## Calculated formation energy, minimum optical phonon frequency and maximum zone-centre phonon frequency without LO shift for crystals that contain titanium

MACE was used to calculate the formation energy, minimum optical phonon frequency and maximum zone-centre phonon frequency without LO shift of 16 crystals that contain titanium with MACE-MPA-0, and the results were entered in the table.

| crystal | formation energy (eV/atom) | min. optical phonon at Γ (cm⁻¹) | max. phonon at Γ, no LO shift (cm⁻¹) |
|---|---|---|---|
| Sr3ZrTi2O9 (P4/mmm) | -3.29 | -213 | 801.08 |
| SrCaTiSnO6 (Pmmm) | -2.76 | -192 | 780.68 |
| Ba3SrTi2O8 (Amm2) | -3.11 | -134 | 703.80 |
| Sr2ZrTiS6 (P4/mmm) | -1.57 | -133 | 399.82 |
| ZrTi2Pb3O9 (P-3m1) | -2.48 | -128 | 798.62 |
| LaTi2BiO6 (R32) | -2.77 | -94 | 547.42 |
| TiAl3Co3W (R-3m) | -0.18 | -52 | 394.04 |
| Ti4Cr4CN7 (Amm2) | -1.00 | 48 | 510.63 |
| CsTiCuN2 (P-4m2) | -0.50 | 57 | 466.61 |
| TiAlW2 (Heusler) | 0.16 | 69 | 330.15 |
| TiTaCu2 (Heusler) | 0.08 | 89 | 202.78 |
| LuTiTeO6 (P312) | -2.55 | 89 | 630.43 |
| TiTaNbCo9 (P4mm) | -0.22 | 97 | 272.02 |
| Ti3Hg (Cu3Au type) | -0.04 | 114 | 167.18 |
| TiW4 (C2/m) | -0.08 | 127 | 283.48 |
| TiNbP2 (Imm2) | -1.06 | 155 | 301.88 |

- No crystal in the table exceeded TiAlW2 in formation energy, which came to 0.16 eV/atom, and none fell below Sr3ZrTi2O9, at -3.29 eV/atom.
- The table showed a tendency for crystals of higher formation energy to have a lower maximum zone-centre phonon frequency without LO shift.
- Not every crystal followed this tendency. ZrTi2Pb3O9, with a formation energy of -2.48 eV/atom, had a higher formation energy than LaTi2BiO6 (-2.77 eV/atom), yet its maximum zone-centre phonon frequency without LO shift of 798.62 cm⁻¹ was higher than the 547.42 cm⁻¹ of LaTi2BiO6.
- Another exception was found for TiAlW2 and TiTaNbCo9. Although TiAlW2 had the higher formation energy, at 0.16 eV/atom compared with -0.22 eV/atom for TiTaNbCo9, its maximum zone-centre phonon frequency without LO shift (330.15 cm⁻¹) was higher than that of TiTaNbCo9 (272.02 cm⁻¹).
- For the 6 crystals that contain oxygen, the mean formation energy came to -2.83 eV/atom. The remaining crystals averaged -0.44 eV/atom.

In the table of phonon frequencies, negative values stood for imaginary frequencies, which showed that the structure was not stable in this form.